## Crystals that contain yttrium: density, elastic constant C13 and maximum zone-centre phonon frequency without LO shift

The density, elastic constant C13 and maximum zone-centre phonon frequency without LO shift of 16 crystals that contain yttrium were calculated with PET-OMat-S in UPET and are gathered in the table that follows. The mean atomic mass needs no calculation of this kind, since it is fixed by the formula of each crystal.

```
crystal             density (g/cm³)  C13 (GPa)  max. phonon at Γ, no LO shift (cm⁻¹)  mean atomic mass (u)
LiYGe (P6_3mc)                4.640      32.11                                   449                  56.2
GdY (R-3m)                    6.265      17.10                                    96                 123.1
YSc2GaN4 (I4/mmm)             5.232     125.37                                   508                  38.1
Y2CoAgBi2 (R3m)               8.512      47.27                                   179                 127.1
LiY3Cd2Pd2 (R-3m)             6.117      43.28                                   349                  88.9
Y3AlIn2N6 (P31m)              5.207      93.77                                   646                  50.6
Y2ZnPdSn4 (P4/mmm)            7.432      49.98                                   192                 103.1
YGa2Pt2 (I4/mmm)             11.153      95.14                                   267                 123.7
YV3Mn3Ge6 (P6mm)              7.154      70.12                                   309                  64.8
GdYPt2Bi2 (R3m)              11.309      55.29                                   164                 175.7
YSc2In2N5 (R3m)               6.235      84.17                                   597                  47.8
Y2AsN (P3m1)                  4.459      60.78                                   478                  66.7
Y5Ga2N7 (R3m)                 4.878      71.37                                   624                  48.7
Y2AgGe2 (P4/mbm)              6.532      57.71                                   231                  86.2
Y4Se3 (R-3m)                  5.434      53.97                                   209                  84.6
YGaN2 (P-4m2)                 5.182      97.98                                   577                  46.7
```

Of the crystals in the table, Y3AlIn2N6 has the highest maximum zone-centre phonon frequency without LO shift, at 646 cm⁻¹, and GdY has the lowest, at 96 cm⁻¹. Sorting the table by mean atomic mass shows the maximum zone-centre phonon frequency without LO shift changing in the opposite direction in most cases, if not in all. Among the crystals that break the pattern are Y3AlIn2N6 and YSc2GaN4, where a higher mean atomic mass for Y3AlIn2N6 (50.6 u against 38.1 u) goes with a higher maximum zone-centre phonon frequency without LO shift (646 cm⁻¹ against 508 cm⁻¹). A mean maximum zone-centre phonon frequency without LO shift of 572 cm⁻¹ is found for the 6 crystals that contain nitrogen, compared with 244 cm⁻¹ for all other entries.